**Computed Poisson's ratio and elastic constant C11 for crystals that contain carbon**

For 18 crystals that contain carbon, we calculated the Poisson's ratio and elastic constant C11. The calculations used PET-MAD-S 1.6 and were carried out in UPET 0.3.1. The calculations did not produce the mean atomic mass. It follows from the formula of each crystal.

| crystal | structure | Poisson's ratio | mean atomic mass (u) | C11 (GPa) |
|---|---|---|---|---|
| LiMgC12 | P6/mmm | 0.23 | 12.53 | 692.36 |
| TiC | zinc blende | 0.38 | 29.94 | 200.64 |
| In2CS | R-3m | 0.27 | 68.43 | 195.61 |
| Zr2TaSi3C6 | P3m1 | 0.33 | 43.31 | 333.95 |
| NbMo3C2N2 | P3m1 | 0.24 | 54.10 | 451.14 |
| Nb4CN3 | P3m1 | 0.45 | 53.21 | 212.61 |
| Hf2WCN2 | P3m1 | 0.23 | 96.81 | 531.43 |
| AlWCN | P3m1 | 0.33 | 59.21 | 371.14 |
| Y6AlGaC2 | Fm-3m | 0.20 | 65.42 | 182.67 |
| ZrTa4W3C8 | R3m | 0.28 | 91.41 | 457.90 |
| GePb3C2 | P3m1 | 0.30 | 119.71 | 96.89 |
| LaAl3C3 | P6_3/mmc | 0.18 | 36.56 | 286.10 |
| Zr2Mo2SiC3 | P6_3mc | 0.26 | 54.81 | 337.20 |
| Ta3MoC2 | P3m1 | 0.30 | 110.47 | 413.72 |
| Y6ZnGaC2 | Fm-3m | 0.23 | 69.26 | 175.18 |
| HfTi2C3 | I4/mmm | 0.19 | 51.71 | 454.42 |
| Zr2TaC2N | I4/mmm | 0.22 | 66.90 | 396.15 |
| Ti3Al2WC2 | P3m1 | 0.19 | 50.68 | 291.56 |

Sorting the crystals by Poisson's ratio does not sort them by elastic constant C11 in any recognisable way. The elastic constant C11 is highest for LiMgC12 (692.36 GPa) and lowest for GePb3C2 (96.89 GPa).